We calculated the minimum direct gaps of 10 crystals of space group R-3c with HSE03 as implemented in VASP 6.6.1, and the values are collected in the table. Structural relaxation had been carried out beforehand with PBEsol, and those structures were used without change. The values of mean atomic mass were taken from the formulas and were not part of the computed results.

| crystal | minimum direct gap (eV) | mean atomic mass (u) |
|---|---|---|
| LiTaO3 | 4.57 | 47.2 |
| Sc2O3 | 5.94 | 27.6 |
| LiNbO3 | 3.61 | 29.6 |
| LiBiO3 | 1.49 | 52.8 |
| TiHgO3 | 2.58 | 59.3 |
| AlF3 | 9.89 | 21.0 |
| YAlO3 | 6.62 | 32.8 |
| Al2O3 | 7.67 | 20.4 |
| In2O3 | 2.55 | 55.5 |
| Ga2O3 | 4.51 | 37.5 |

On the whole, the mean atomic mass and the minimum direct gap moved in opposite directions: crystals whose mean atomic mass was higher mostly had a smaller minimum direct gap. Compared with LiNbO3, LiTaO3 had a higher mean atomic mass (47.2 u against 29.6 u) but a larger minimum direct gap (4.57 eV against 3.61 eV), contrary to the trend.